Collected here are the density, formation energy and mean nearest-neighbour distance of 14 crystals that contain hafnium, as obtained from PBE calculations in GPAW. The mean atomic mass follows from the chemical formula alone and is not a result of the calculations.

| crystal | structure | density (g/cm³) | mean atomic mass (u) | formation energy (eV/atom) | mean nearest-neighbour distance (Å) |
|---|---|---|---|---|---|
| Y2Hf2O7 | Fd-3m | 7.4 | 59 | −3.5131 | 2.14 |
| HfTiO4 | Pmn2_1 | 4.2 | 48 | −3.1612 | 1.90 |
| HfTi2O6 | P-3m1 | 6.8 | 41 | −2.9338 | 2.07 |
| ZrHfSi2O8 | P2 | 5.5 | 38 | −2.8286 | 1.83 |
| Hf3GeO8 | P-4m2 | 9.1 | 61 | −2.8224 | 2.02 |
| HfNbGe2O8 | I-4m2 | 6.3 | 45 | −2.1873 | 1.84 |
| Zr2HfN3 | P2_1/m | 9.3 | 67 | −1.7423 | 2.27 |
| HfMnFe4O8 | F-43m | 5.9 | 42 | −1.5156 | 2.01 |
| ZrHfTi2Mo2N6 | Pm | 8.3 | 53 | −1.2058 | 2.12 |
| LiHf2CuSe5 | Cmcm | 6.4 | 91 | −1.1367 | 2.58 |
| HfMoSi | Pnma | 10.0 | 101 | −0.6985 | 2.59 |
| Hf3Ge2 | P4/mbm | 11.9 | 136 | −0.6927 | 2.72 |
| HfNb3Si4 | Pm | 7.4 | 71 | −0.6221 | 2.53 |
| Zr2HfTiSi8 | Cm | 5.4 | 53 | −0.6020 | 2.55 |

The density spans from 4.2 g/cm³ for HfTiO4 up to 11.9 g/cm³ for Hf3Ge2. A tendency can be seen for the density to be higher in crystals whose mean atomic mass is higher. Zr2HfTiSi8 and HfTi2O6 run against this tendency: the mean atomic mass of Zr2HfTiSi8 is higher (53 u against 41 u), yet its density is lower (5.4 g/cm³ against 6.8 g/cm³). In the comparison of Zr2HfTiSi8 and HfTi2O6, the heavier atoms belong to Zr2HfTiSi8, yet the lower density does too. Its atoms take up more room (16.165 Å³ against 9.986 Å³), and that accounts for the difference. Taken on their own, the 3 crystals that contain germanium give a mean density of 9.1 g/cm³, against 7.0 g/cm³ for the rest.